### Crystals that contain calcium: minimum direct gaps

For 18 crystals that contain calcium, the table gives the minimum direct gaps obtained from PBE0 calculations in VASP. Structures used here come from an earlier relaxation with PBE. The column of mean atomic mass needs no calculation, since it follows from the formula.

```
crystal     structure  mean atomic mass (u)  minimum direct gap (eV)
Ca6SnPbO2       Fm-3m                    60                    1.020
SrCaSn2O6      P4/mmm                    46                    4.378
Ca3Ti2SnO9       Amm2                    32                    5.347
BaCaTi2O6      P4/mmm                    37                    4.204
BaCaHf2O6      P4/mmm                    63                    6.261
CaF2         fluorite                    26                   10.212
Ca2ZrHfO6      P4/mmm                    45                    5.863
CaTi2PbO6        Pmm2                    44                    5.115
CaMgZnN2         P2/c                    32                    3.121
CaTiO3           P4mm                    27                    5.256
CaTi2PbO6        I4mm                    44                    4.673
SrCaTi2O6        Cmcm                    32                    4.219
CaS         rock salt                    36                    5.063
Ca2ZrHfO6        P4mm                    45                    6.260
SrCa2F6        I4/mmm                    31                    9.867
SrCaTi2O6      P4/mmm                    32                    4.244
Ca3SbN          Pm-3m                    51                    1.863
Ca2TaAlO6      P4/mmm                    38                    4.318
```

Among these crystals, CaF2 has the largest minimum direct gap, at 10.212 eV, while Ca6SnPbO2 has the smallest, at 1.020 eV. Across this set, the minimum direct gap does not follow the mean atomic mass in any clear way.